**Results for carbon vacancies: outward shift of the neighbours and maximum atomic spin moment**

For 11 carbon vacancies, outward shift of the neighbours and maximum atomic spin moment were calculated with PBEsol in VASP and are given in the table.

| crystal | crystal structure | defect | mean outward shift of neighbours (Å) | max. spin moment of an atom (μB) |
|---|---|---|---|---|
| CoCO3 | R-3c | C vacancy, cell of 29 atoms | 0.40 | 2.33 |
| SiC3 | R3m | C vacancy (next to 4 C), −0.75% biaxial strain in the (0001) plane, cell of 27 atoms | 0.23 | 0.27 |
| Sc2CS | R3m | C vacancy, cell of 27 atoms | 0.14 | 0.29 |
| C | diamond | C vacancy, cell of 31 atoms | 0.11 | 0.25 |
| Al4C3 | R-3m | C vacancy (6-fold site), +1.5% biaxial strain in the (0001) plane, cell of 48 atoms | 0.05 | 0.04 |
| CO2 | P4_12_12 | C vacancy, cell of 23 atoms | 0.05 | 0.72 |
| MgCO3 | R-3c | C vacancy, cell of 29 atoms | -0.06 | 1.03 |
| SnC | P6_3mc | C vacancy (site 1 of 2), cell of 31 atoms | -0.06 | 0.00 |
| Cs2PtC2 | P-3m1 | C vacancy, cell of 29 atoms | -0.19 | 0.51 |
| CaMgC2O6 | R-3 | C vacancy, cell of 39 atoms | -0.23 | 0.55 |
| CaCN2 | R-3m | C vacancy, −0.5% biaxial strain in the (0001) plane, cell of 31 atoms | -0.60 | 0.49 |

Of the crystals listed, the C vacancy in CoCO3 had the largest maximum atomic spin moment, 2.33 μB, and the C vacancy in SnC the smallest maximum atomic spin moment, 0.00 μB. The maximum atomic spin moment and the outward shift of the neighbours did not follow each other in any clear way here. Of the crystals listed, 4 contain oxygen. Their mean maximum atomic spin moment was 1.16 μB, that of the others 0.26 μB.